**Computed mean nearest-neighbour distance and formation energy for crystals that contain aluminium**

The following table holds mean nearest-neighbour distance and formation energy of 14 crystals that contain aluminium, as computed with PBE in VASP. The mean atomic mass is not a calculated result. It follows directly from the formula.

| crystal | mean nearest-neighbour distance (Å) | formation energy (eV/atom) | mean atomic mass (u) |
|---|---|---|---|
| YAlBN3 (P3m1) | 1.7971 | −0.695 | 28 |
| Sc2TiAlO6 (P4/mmm) | 1.9804 | −2.785 | 26 |
| ScAl6Cu6 (Immm) | 2.5756 | −0.342 | 45 |
| Li2AlInW4O16 (C2) | 1.8851 | −2.205 | 48 |
| V2AlCu (P3m1) | 2.6408 | 0.039 | 48 |
| AlIn4AuAs5P (Cm) | 2.5583 | −0.164 | 91 |
| Al3InNi2Cu2 (I4mm) | 2.5401 | −0.301 | 55 |
| Al4NiCu3 (R3) | 2.4827 | −0.288 | 45 |
| AlInS3 (C2/m) | 2.4199 | −0.736 | 48 |
| MgAl4 (I4/mmm) | 2.8671 | 0.005 | 26 |
| Al4NiAg3 (R3) | 2.5678 | −0.142 | 61 |
| Al3Co3CuPt (P4mm) | 2.4794 | −0.491 | 65 |
| Al2CuPtRu2 (P4/mmm) | 2.5831 | −0.411 | 86 |
| Li6AlSn5 (P3m1) | 2.9013 | −0.241 | 55 |

Li6AlSn5 has the largest mean nearest-neighbour distance in the table, at 2.9013 Å, and YAlBN3 the smallest, at 1.7971 Å. We see a general tendency for a larger mean nearest-neighbour distance to go with a higher formation energy. Not every pair follows the pattern. For Al2CuPtRu2 and AlIn4AuAs5P, the mean nearest-neighbour distances are 2.5831 Å and 2.5583 Å, so Al2CuPtRu2 has the larger mean nearest-neighbour distance, yet the formation energies are −0.411 eV/atom and −0.164 eV/atom, and the formation energy of Al2CuPtRu2 is the lower one.